Consider the following 7 sheets that contain scandium. Their minimum direct gap, mean nearest-neighbour distance, ionisation energy and electron affinity were calculated using VASP 6.6.1 at the r2SCAN level, and the results are given in the table.

```
crystal    minimum direct gap (eV)  mean nearest-neighbour distance (Å)  ionisation energy (eV)  electron affinity (eV)
ScCl3                         4.39                                 2.50                    8.57                    4.18
Sc2Pb2S5                      1.85                                 2.71                    6.48                    5.59
Sc2Ge2S5                      1.17                                 2.60                    6.16                    4.99
Sc2Sn2S5                      1.05                                 2.69                    5.75                    5.44
Sc2TeSe2                      1.43                                 2.75                    5.75                    4.84
Sc4Te3Se3                     0.85                                 2.77                    5.74                    4.93
Sc2GeTe4                      1.37                                 2.90                    5.63                    4.49
```

- Crystals with a larger minimum direct gap tend, on the whole, to have a higher ionisation energy as well.
- Compare Sc2GeTe4 with Sc2Sn2S5. The minimum direct gap of Sc2GeTe4 is larger (1.37 eV against 1.05 eV), while its ionisation energy is lower (5.63 eV against 5.75 eV).
- No crystal in the table exceeds the minimum direct gap of ScCl3, which is 4.39 eV, and none falls below that of Sc4Te3Se3, which is 0.85 eV.